# Computed minimum direct gaps of crystals of space group P31m

The following 9 crystals of space group P31m were calculated with PBEsol in GPAW 26.7.0, and the table reports their minimum direct gaps. The geometries were taken from an earlier relaxation performed with LDA. The mean atomic mass requires no calculation beyond the chemical formula of each crystal.

```
crystal      mean atomic mass (u)  minimum direct gap (eV)
In5BN6                         56                      0.2
AlIn5N6                        57                      0.4
MgZn3Hg2Se6                    91                      0.6
MgZn3Pb2Se6                    92                      0.6
MgZn3Sn2Se6                    78                      0.7
ScIn5N6                        59                      0.8
AlIn3B2N6                      40                      0.9
MgZn3Cd2Se6                    77                      1.1
MgZn3Be2Se6                    59                      2.2
```

The minimum direct gaps range from 0.2 eV for In5BN6 to 2.2 eV for MgZn3Be2Se6. In this set of crystals, the minimum direct gap shows no clear dependence on the mean atomic mass.